This table covers 8 crystals that contain indium. It shows Poisson's ratio and maximum zone-centre phonon frequency without LO shift. These were computed with MACE-MPA-0+D3(BJ), using MACE. The mean atomic mass is not a calculated result. It follows from the formula. These results say nothing about whether each crystal can be made. Some of them exist only on paper.

| crystal | structure | Poisson's ratio | max. phonon at Γ, no LO shift (cm⁻¹) | mean atomic mass (u) |
|---|---|---|---|---|
| In2TeSe | P6_3mc | 0.311 | 205.12 | 109.1 |
| ScZn3InO6 | R3m | 0.354 | 706.99 | 41.1 |
| In2SeS | Pmn2_1 | 0.310 | 287.84 | 85.2 |
| Al2GaInS6 | R3 | 0.328 | 366.39 | 43.1 |
| In3SbAs2 | Pm | 0.343 | 217.21 | 102.7 |
| Al2GaInO6 | R3 | 0.279 | 692.97 | 33.5 |
| ScAl2InO6 | Cm | 0.299 | 770.36 | 31.0 |
| ScAlIn2O6 | R3 | 0.297 | 634.50 | 39.8 |

The maximum zone-centre phonon frequency without LO shift ranges from 205.12 cm⁻¹ for In2TeSe to 770.36 cm⁻¹ for ScAl2InO6. As a rule, a higher maximum zone-centre phonon frequency without LO shift comes with a lower mean atomic mass. The rule is not strict. ScZn3InO6 and Al2GaInO6 are one exception. The maximum zone-centre phonon frequency without LO shift of ScZn3InO6 is higher (706.99 cm⁻¹ against 692.97 cm⁻¹). But its mean atomic mass is higher (41.1 u against 33.5 u). 4 crystals here contain oxygen. Their mean maximum zone-centre phonon frequency without LO shift is 701.21 cm⁻¹. For the others, it is 269.14 cm⁻¹.